We run r2SCAN calculations in VASP on 9 crystals that contain oxygen and collect their mean nearest-neighbour distance and minimum direct gap in the table below. Unlike the other columns, the mean atomic mass follows from the formula rather than from the calculations.

```
crystal           structure  mean nearest-neighbour distance (Å)  minimum direct gap (eV)  mean atomic mass (u)
Ba2O3                I4_1md                                 2.20                     3.55                    65
Bi2O3               P-42_1c                                 2.12                     2.02                    93
YVO4                 I4_1/a                                 1.83                     3.12                    34
TaNbAl2O8              Pnc2                                 1.88                     3.51                    38
AgNbO3                Fd-3m                                 2.11                     1.89                    50
HfTiO4                 P2_1                                 1.99                     2.95                    48
YScO3      cubic perovskite                                 2.16                     2.85                    36
CrW3O12                  Cm                                 1.76                     1.43                    50
Mg3HgO4                Cmmm                                 2.14                     1.64                    42
```

Ba2O3 has the largest minimum direct gap in the table, 3.55 eV, and CrW3O12 has the smallest, 1.43 eV. Sorting by mean atomic mass doesn't sort the crystals by minimum direct gap in any clear way.